**Volume per atom, formation energy and density across crystals of space group R3m**

What the table holds is the volume per atom, formation energy and density of 8 crystals of space group R3m, and every value comes from a PBE+D3(BJ) calculation run in CP2K 2026.2.

| crystal | volume per atom (Å³) | formation energy (eV/atom) | density (g/cm³) |
|---|---|---|---|
| CdI2 | 36.25 | -0.9568 | 5.592 |
| AlGaIn2As4 | 25.82 | -0.2452 | 5.032 |
| GeSnSeC | 22.31 | 0.7252 | 5.254 |
| In5SbAs2P2 | 28.84 | -0.1431 | 5.226 |
| LiAlS2 | 19.06 | -1.2609 | 2.135 |
| Ga6BSb4As3 | 24.90 | -0.0528 | 5.435 |
| Ga6InSb4As3 | 27.37 | -0.1345 | 5.395 |
| Al2PN | 14.89 | -0.7217 | 2.758 |

On the whole, density and volume per atom go up together, in the sense that crystals whose density is higher mostly have a larger volume per atom. One exception is Ga6BSb4As3 against In5SbAs2P2: Ga6BSb4As3 has the higher density (5.435 g/cm³ against 5.226 g/cm³), yet its volume per atom is smaller, 24.90 Å³ against 28.84 Å³.

Divide the mean atomic mass by the volume per atom and you have the density. In u and Å³, a factor of 1.6605 turns that into g/cm³. Here's one grouping: 3 crystals that contain aluminium, with a mean volume per atom of 19.92 Å³, and the others, with a mean of 27.93 Å³.